The table holds calculated band gaps. It covers 12 crystals that contain tungsten. The calculations used rev-vdW-DF2 in Quantum ESPRESSO. A relaxation with PBE+D3(BJ) preceded these calculations. The mass column needs no calculation. The formula fixes it.

\begin{tabular}{lrrr}
\hline
crystal & structure & band gap (eV) & mean atomic mass (u) \\
\hline
ReW2MoS8 & P-6m2 & 0.00 & 76 \\
ReW3Te2Se6 & Pmm2 & 0.00 & 122 \\
TaW2MoS8 & P-6m2 & 0.00 & 75 \\
ReWSe2S2 & P-6m2 & 0.00 & 99 \\
Nb2W2SeS7 & P3m1 & 0.00 & 71 \\
WMoSe2S2 & R3m & 0.58 & 84 \\
W2Mo2Se7S & P3m1 & 0.61 & 95 \\
WTeSe & P6\_3mc & 0.64 & 130 \\
W3MoTe8 & Pmm2 & 0.67 & 139 \\
WMoSe4 & P-6m2 & 0.76 & 99 \\
WMoS4 & P-6m2 & 0.77 & 68 \\
W3MoS8 & Imm2 & 0.80 & 75 \\
\hline
\end{tabular}

Sorting by mean atomic mass gives no clear order in the band gap. Compare ReW2MoS8 and W3MoS8. Mean atomic mass: 76 u and 75 u. Band gap: 0.00 eV and 0.80 eV. Similar mean atomic mass, different band gap. Crystals that contain rhenium: 3 entries, mean band gap 0.00 eV. All others: mean band gap 0.54 eV.